### Table of maximum atomic spin moment and formation energy for crystals of space group P6_3/mmc

Below are 15 crystals of space group P6_3/mmc. For each one, VASP calculations at the PBE+U level give the maximum atomic spin moment and formation energy shown.

| crystal | max. spin moment of an atom (μB) | formation energy (eV/atom) |
|---|---|---|
| Eu2ReTc3 | 6.7 | 0.39 |
| Eu2Fe3Os | 6.8 | 0.32 |
| Gd10Cd3Rh | 7.1 | -0.26 |
| GdLu2Fe7Si2 | 7.1 | -0.37 |
| Gd2Al3Co | 7.0 | -0.44 |
| EuZnP | 6.7 | -0.74 |
| TlNiO2 | 1.7 | -0.79 |
| Mn4GaFeO7 | 4.6 | -1.89 |
| Ba3NiIr2O9 | 1.8 | -2.08 |
| CsRb2Ni2F9 | 2.3 | -2.46 |
| Rb3CoNi2F9 | 2.8 | -2.65 |
| Ba3V2NiO9 | 1.8 | -2.71 |
| Cs3ZnFe2F9 | 3.8 | -2.76 |
| Cs2RbFe2F9 | 4.4 | -2.90 |
| Ba3LuV2O9 | 0.5 | -3.13 |

Sort the table by maximum atomic spin moment, and the formation energy mostly increases along with it. The tendency breaks for Cs2RbFe2F9 and TlNiO2. With 4.4 μB against 1.7 μB, the maximum atomic spin moment of Cs2RbFe2F9 is larger, yet its formation energy (-2.90 eV/atom) is lower than that of TlNiO2 (-0.79 eV/atom). The mean formation energy is -0.01 eV/atom for the 3 crystals that contain europium and -1.87 eV/atom for the rest. The formation energy ranges from -3.13 eV/atom for Ba3LuV2O9 up to 0.39 eV/atom for Eu2ReTc3.

Not every crystal here is known to exist. Calculations of this kind do not show which ones can be made.